Using FLEUR at the PBE level, we calculated the densities of states near the Fermi level of 10 crystals of space group Pmm2 that contain zinc. The results are tabulated below. The geometries used here were obtained from an earlier relaxation with PBEsol. Unlike the other columns, the mean atomic mass requires no calculation, as it is fixed by the formula.

```
crystal,mean atomic mass (u),DOS within 0.2 eV of the Fermi level (states/eV per atom)
Zn3SbP,70,0.174
Zn5Cd3,83,0.259
ZnIn2Pd,100,0.303
ZnCd2Pd,99,0.309
Zn3CuSn2,83,0.319
ZnPdPb2,147,0.377
Hf3Zn,150,0.867
Nb3Zn,86,0.979
Ti3Zn,52,1.025
Zr3Zn,85,1.030
```

No clear trend links the mean atomic mass to the density of states near the Fermi level across this set. The 3 crystals that contain palladium have a mean density of states near the Fermi level of 0.330 states/eV per atom, compared with 0.665 states/eV per atom for the rest.